The table lists defect formation energy and density of states near the Fermi level for 10 point defects in crystals that contain nickel, calculated with PBE in GPAW 26.7.0.

```
crystal      crystal structure                                                                  defect  defect formation energy (eV)  DOS within 0.4 eV of the Fermi level (states/eV per atom)
CoNiSi4                   R-3m                                            Ni vacancy, cell of 23 atoms                         2.642                                                       0.28
Al3NiCu2                  P2/m                                     Cu-on-Ni antisite, cell of 24 atoms                         1.181                                                       0.23
Li2Mg4NiPt                R-3m                                     Mg-on-Pt antisite, cell of 32 atoms                         2.758                                                       0.41
TiNiCu                    I4mm                                     Ti-on-Cu antisite, cell of 27 atoms                         1.486                                                       0.76
FeCoNi                    P3m1  Fe vacancy, +1.5% biaxial strain in the (0001) plane, cell of 26 atoms                         1.525                                                       1.21
Al6NiRh2Ru3               Immm                       Al-on-Ru antisite (8-fold site), cell of 24 atoms                         1.480                                                       0.29
NiAsSe                   P2_13                                     Ni-on-As antisite, cell of 24 atoms                         1.635                                                       0.59
NiTe2                CdI2 type                                     Ni-on-Te antisite, cell of 27 atoms                         1.199                                                       0.63
TiAlNi2                Heusler                                            Ni vacancy, cell of 31 atoms                         1.306                                                       0.80
TiCdNiTe4                    –                                     Cd vacancy, sheet, cell of 27 atoms                         0.486                                                       0.87
```

Density of states near the Fermi level and defect formation energy show no clear relation in this table. For the 3 crystals that contain titanium, the defect formation energy averages 1.093 eV. The remaining crystals average 1.774 eV.

Only neutral defects are considered, and atoms are exchanged with the pure elements.